### Poisson's ratio and volume per atom for a set of crystals of space group Pmn2_1

For 9 crystals of space group Pmn2_1, the following table gives the Poisson's ratio and volume per atom as calculated with PBEsol in VASP. The column for mean atomic mass comes from the formula alone and not from the calculations.

| crystal | Poisson's ratio | mean atomic mass (u) | volume per atom (Å³) |
|---|---|---|---|
| HgCdSe2 | 0.371 | 118 | 28.656 |
| OsSnO | 0.264 | 108 | 15.501 |
| FeSbI | 0.209 | 102 | 21.169 |
| AlInAs2 | 0.281 | 73 | 25.373 |
| GaAlAs2 | 0.261 | 62 | 22.801 |
| AlInS2 | 0.213 | 51 | 21.611 |
| ZrTiN | 0.275 | 51 | 13.898 |
| GaBPN | 0.209 | 31 | 11.606 |
| AlHO2 | 0.170 | 15 | 6.990 |

The Poisson's ratio ranges from 0.170 for AlHO2 to 0.371 for HgCdSe2. Crystals with a higher Poisson's ratio tend to have a larger volume per atom as well, though the relation is not strict. An exception is ZrTiN: its Poisson's ratio of 0.275 is higher than that of AlInS2 (0.213), while its volume per atom of 13.898 Å³ is smaller than that of AlInS2 (21.611 Å³). Although AlInS2 and GaBPN share almost the same Poisson's ratio (0.213 and 0.209), their volume per atom is clearly different, 21.611 Å³ and 11.606 Å³.